## Elastic constant C44, minimum optical phonon frequency and effective hole mass computed for crystals that contain antimony

The table listed the elastic constant C44, minimum optical phonon frequency and effective hole mass of 10 crystals that contain antimony, calculated with PBEsol in Quantum ESPRESSO 7.5.

| crystal | structure | C44 (GPa) | min. optical phonon at Γ (cm⁻¹) | hole mass (mₑ) |
|---|---|---|---|---|
| ZrCoSb | half-Heusler | 73.4 | 209.41 | 1.23 |
| B6Sb | R-3m | 133.9 | 159.76 | 0.52 |
| CaSb2O6 | P-31m | 44.0 | 133.42 | 3.25 |
| YPtSb | half-Heusler | 54.4 | 132.06 | 0.09 |
| Al2SbP | P-4m2 | 45.1 | 92.16 | 0.23 |
| Al2SbAs | P-4m2 | 42.7 | 74.45 | 0.18 |
| Al3GaSb2As2 | P-4m2 | 43.3 | 51.18 | 0.15 |
| Sr3SbCl3 | Pm-3m | 12.8 | 44.63 | 0.33 |
| AlIn2SbP2 | I-4m2 | 34.7 | 42.26 | 0.11 |
| Al4Sb3As | R3m | 27.3 | 41.96 | 0.18 |

The minimum optical phonon frequency ranged from 41.96 cm⁻¹ for Al4Sb3As to 209.41 cm⁻¹ for ZrCoSb. The table showed a tendency for crystals of higher elastic constant C44 to have a higher minimum optical phonon frequency. Not every crystal followed this tendency. B6Sb, with an elastic constant C44 of 133.9 GPa, had a higher elastic constant C44 than ZrCoSb (73.4 GPa), yet its minimum optical phonon frequency of 159.76 cm⁻¹ was lower than the 209.41 cm⁻¹ of ZrCoSb. Although the elastic constant C44 of CaSb2O6 (44.0 GPa) was close to that of Al3GaSb2As2 (43.3 GPa), the minimum optical phonon frequency differed markedly between them, 133.42 cm⁻¹ against 51.18 cm⁻¹. The 5 crystals that contain aluminium had a mean minimum optical phonon frequency of 60.40 cm⁻¹, the others a mean of 135.86 cm⁻¹.